Films that contain indium: computed minimum direct gap and electron affinity

The following table holds the minimum direct gap and electron affinity of 16 films that contain indium. All values come from calculations with HSE06@PBE in GPAW 26.7.0. The structures come from a prior relaxation with LDA.

| crystal | crystal structure | film | minimum direct gap (eV) | electron affinity (eV) |
|---|---|---|---|---|
| AlGa2In2As5(010) | Cm | 6.1 Å | 1.3 | 4.545 |
| Ga2InAs3(010) | Imm2 | 18.3 Å | 1.3 | 3.966 |
| Al2InSb2As(100) | I-4m2 | 8.6 Å | 1.3 | 3.814 |
| AlIn3As4(010) | Cm | 8.4 Å | 1.7 | 3.651 |
| GaInN2(11-20) | P3m1 | 10.0 Å | 1.7 | 4.273 |
| AgInTe2(110) | I-42d | 9.0 Å | 1.8 | 3.721 |
| InP(10-10) | wurtzite | 10.7 Å | 1.8 | 3.685 |
| GaIn2P3(100) | Imm2 | 8.0 Å | 2.1 | 3.703 |
| In2S3(0001) | R-3c | 5.8 Å | 2.4 | 4.100 |
| AlGaInAs3(11-20) | P3m1 | 4.1 Å | 2.4 | 3.381 |
| Al2In2As3P(010) | Cm | 4.1 Å | 2.6 | 3.406 |
| AlGaInN3(001) | P2_1 | 9.8 Å | 2.9 | 3.984 |
| In2O3(0001) | R-3c | 7.2 Å | 3.2 | 4.575 |
| GaInO3(0001) | R-3 | 14.0 Å | 3.5 | 3.854 |
| Ga3InO6(100) | – | 12 Å, In at the surface | 3.9 | 3.897 |
| In2Si2O7(110) | C2/m | 15.4 Å | 4.6 | 4.233 |

For these crystals, knowing the electron affinity tells us little about the minimum direct gap.